**Volume per atom, density of states at the Fermi level and maximum zone-centre phonon frequency without LO shift of crystals that contain niobium**

The table below lists volume per atom, density of states at the Fermi level and maximum zone-centre phonon frequency without LO shift for 7 crystals that contain niobium. All values were calculated with PBE in CP2K.

```
crystal          volume per atom (Å³)  DOS at the Fermi level (states/eV per atom)  max. phonon at Γ, no LO shift (cm⁻¹)
NbN (WC type)                   10.94                                         0.11                                   514
TaNbS8 (P422)                   19.02                                         0.23                                   365
NbP (WC type)                   16.16                                         0.25                                   357
NbGe2 (I4/mmm)                  16.79                                         0.32                                   209
NbC (rock salt)                 11.23                                         0.38                                   510
NbO2 (P4_2/mnm)                 12.10                                         0.52                                   623
TaNb (Cmmm)                     18.28                                         1.40                                   161
```

The maximum zone-centre phonon frequency without LO shift of NbO2 is the highest here, 623 cm⁻¹. The maximum zone-centre phonon frequency without LO shift of TaNb is the lowest, 161 cm⁻¹. Maximum zone-centre phonon frequency without LO shift and volume per atom mostly move in opposite directions. Where the maximum zone-centre phonon frequency without LO shift is higher, the volume per atom is usually smaller. TaNbS8 and NbGe2 go against this. TaNbS8 has the higher maximum zone-centre phonon frequency without LO shift, 365 cm⁻¹ against 209 cm⁻¹. Yet its volume per atom is larger, 19.02 Å³ against 16.79 Å³.